Crystals with the antifluorite structure and their Fermi velocity and lattice parameter a

For 11 crystals with the antifluorite structure we compute the Fermi velocity and lattice parameter a with r2SCAN, using GPAW, and collect the results in the table below.

| crystal | mean Fermi velocity (×10⁵ m/s) | a (Å) |
|---|---|---|
| Al2Cu | 11.902 | 5.742 |
| Zn2Sn | 11.791 | 6.348 |
| Be2B | 10.210 | 4.587 |
| Zn2Si | 10.161 | 5.836 |
| Al2Pb | 9.270 | 6.844 |
| In2Si | 9.110 | 6.695 |
| Hg2C | 4.973 | 6.024 |
| Ru2P | 4.877 | 5.521 |
| Ti2Co | 3.330 | 5.768 |
| Cu2Ru | 2.671 | 5.702 |
| Ti2Ni | 2.033 | 5.819 |

In this table the Fermi velocity and the lattice parameter a show no clear relation. The lattice parameter a spans a range from 4.587 Å for Be2B to 6.844 Å for Al2Pb.